A table of minimum optical phonon frequency, mean nearest-neighbour distance, Poisson's ratio and longitudinal speed of sound for crystals that contain copper

Collected here are 6 crystals that contain copper together with their minimum optical phonon frequency, mean nearest-neighbour distance, Poisson's ratio and longitudinal speed of sound, as calculated in SIESTA 5.4.2 with PW91.

<table>
<tr><th>crystal</th><th>structure</th><th>min. optical phonon at Γ (cm⁻¹)</th><th>mean nearest-neighbour distance (Å)</th><th>Poisson's ratio</th><th>longitudinal speed of sound (km/s)</th></tr>
<tr><td>NiCu3</td><td>Cu3Au type</td><td>187.6</td><td>2.5343</td><td>0.3552</td><td>5.049</td></tr>
<tr><td>Al2CuAg</td><td>Imm2</td><td>95.8</td><td>2.6669</td><td>0.3365</td><td>5.002</td></tr>
<tr><td>Cu3Pd</td><td>Cu3Au type</td><td>152.0</td><td>2.6222</td><td>0.3600</td><td>4.831</td></tr>
<tr><td>Ta2Cu</td><td>P4/mmm</td><td>52.8</td><td>2.5995</td><td>0.3669</td><td>4.319</td></tr>
<tr><td>Cu3Pt</td><td>Cu3Au type</td><td>122.1</td><td>2.6351</td><td>0.3592</td><td>4.293</td></tr>
<tr><td>CuAg5Sn2</td><td>Pmm2</td><td>49.6</td><td>2.9221</td><td>0.3689</td><td>3.552</td></tr>
</table>

Of the crystals in the table, CuAg5Sn2 has the highest Poisson's ratio, at 0.3689, while Al2CuAg has the lowest, at 0.3365. On the whole, the Poisson's ratio is lower where the longitudinal speed of sound is higher, although the rule is not strict. One exception is NiCu3, which has a higher longitudinal speed of sound than Al2CuAg (5.049 km/s against 5.002 km/s) but a higher Poisson's ratio (0.3552 against 0.3365).